This entry collects density of states near the Fermi level, work function and surface energy of 15 films that contain gold, each obtained with PBE in GPAW.

\begin{tabular}{lrrrrr}
\hline
crystal & crystal structure & film & DOS within 0.2 eV of the Fermi level (states/eV per atom) & work function (eV) & surface energy (J/m²) \\
\hline
Cu3AuSn4(010) & C2/m & 4.3 Å & 0.411 & 4.39 & 0.7 \\
CuAuSn2(010) & Imm2 & 16.0 Å & 0.462 & 4.42 & 0.9 \\
InAuSn(11-20) & P3m1 & 7.5 Å & 0.359 & 4.20 & 0.4 \\
VAu4(110) & I4/m & 4.6 Å & 0.798 & 4.90 & 0.9 \\
CuAuSnBi(11-20) & P3m1 & 6.7 Å & 0.525 & 4.40 & 0.6 \\
LaAu2Sn(110) & Heusler & 5.1 Å & 0.806 & 3.63 & 0.8 \\
MnCo2Au(110) & Pmm2 & 6.4 Å & 0.987 & 4.52 & 1.9 \\
Au2Pd(001) & I4/mmm & 11.8 Å & 0.442 & 5.16 & 0.9 \\
AuPdSn2(11-20) & P-3m1 & 6.3 Å & 0.456 & 4.15 & 0.7 \\
ScAuGe(11-20) & P6\_3mc & 4.4 Å & 0.425 & 4.29 & 1.1 \\
AuRhPb4(100) & I422 & 7.1 Å & 0.546 & 3.59 & 0.4 \\
ZnAuGe2(010) & Pmn2\_1 & 13.0 Å & 0.332 & 4.27 & 0.4 \\
MgAu(110) & CsCl type & 14.0 Å & 0.302 & 4.15 & 0.8 \\
AuSbTe2(11-20) & R3m & 8.3 Å & 0.570 & 5.02 & 0.3 \\
AlGaAu(110) & half-Heusler & 6.5 Å & 0.408 & 4.45 & 0.9 \\
\hline
\end{tabular}

The density of states near the Fermi level of MnCo2Au(110), 0.987 states/eV per atom, is the highest density of states near the Fermi level listed, while that of MgAu(110), 0.302 states/eV per atom, is the lowest density of states near the Fermi level. In this set, densities of states near the Fermi level and work functions vary without any clear connection. VAu4(110) and LaAu2Sn(110) nearly match in density of states near the Fermi level, at 0.798 states/eV per atom and 0.806 states/eV per atom, while their work functions of 4.90 eV and 3.63 eV are well apart.